Crystals of space group Immm: heat capacity at 300 K and entropy at 298 K

This table holds calculated heat capacity at 300 K and entropy at 298 K for 6 crystals of space group Immm. The method is PBEsol, and the program is VASP. The column with the mean atomic mass needs no calculation. The formula fixes it.

```
crystal   mean atomic mass (u)  isobaric heat capacity at 300 K (J/(K·mol of atoms))  entropy at 298 K (J/(K·mol of atoms))
Hf2TiC3                   73.5                                                    19                                   17.8
Hf3SiO8                   57.6                                                    18                                   17.9
Hf3GeO8                   61.3                                                    19                                   19.2
Hf3SnO8                   65.2                                                    19                                   19.9
Ca2MgPd2                  63.5                                                    25                                   37.1
Ca2AgPd2                  80.2                                                    25                                   40.1
```

Crystals with a higher entropy at 298 K mostly have a higher heat capacity at 300 K too. Compare Hf3SiO8 and Hf2TiC3. The entropy at 298 K of Hf3SiO8 is higher, 17.9 J/(K·mol of atoms) against 17.8 J/(K·mol of atoms), but its heat capacity at 300 K is lower: 18 J/(K·mol of atoms) against 19 J/(K·mol of atoms). The entropy at 298 K ranges from 17.8 J/(K·mol of atoms) for Hf2TiC3 up to 40.1 J/(K·mol of atoms) for Ca2AgPd2. Hf3SiO8 17.9 J/(K·mol of atoms), Hf3GeO8 19.2 J/(K·mol of atoms), Hf3SnO8 19.9 J/(K·mol of atoms). Going down the group, the entropy at 298 K rises at each step. Mean entropy at 298 K: 19.0 J/(K·mol of atoms) for the 3 crystals that contain oxygen, 31.7 J/(K·mol of atoms) for all others.